Point defects in crystals that contain nitrogen: calculated distance to the site's neighbours, density of states near the Fermi level and change in volume per atom

All values of distance to the site's neighbours, density of states near the Fermi level and change in volume per atom in the table refer to 7 point defects in crystals that contain nitrogen and were computed with VASP at the TPSS level.

```
crystal    crystal structure                                          defect  mean distance to neighbours (Å)  DOS within 0.4 eV of the Fermi level (states/eV per atom)  change in volume (%)
Hf7TiC4N4               Pmm2                       W-doped, cell of 32 atoms                           2.2565                                                      0.248                 -1.05
Ti4C3N                  R-3m                      Cl-doped, cell of 32 atoms                           2.3784                                                      0.273                  3.65
Hf2Ti2CN                  Pm                                           25% V                           2.0811                                                      0.526                 -4.54
HfTi4N5                 I4/m                                          25% Zr                           2.2000                                                      0.433                  0.22
TaNbN2                 P-6m2                                           25% V                           2.1682                                                      0.208                 -2.17
W2MoN3                  Amm2  16.7% P, +1% biaxial strain in the (001) plane                           2.3239                                                      0.511                  5.07
NbN                  WC type                                          25% Mo                           2.2181                                                      0.279                 -1.79
```

The density of states near the Fermi level is highest for Hf2Ti2CN with 25% V (0.526 states/eV per atom) and lowest for TaNbN2 with 25% V (0.208 states/eV per atom). Comparing the distance to the site's neighbours with the density of states near the Fermi level, we find no clear trend in this table.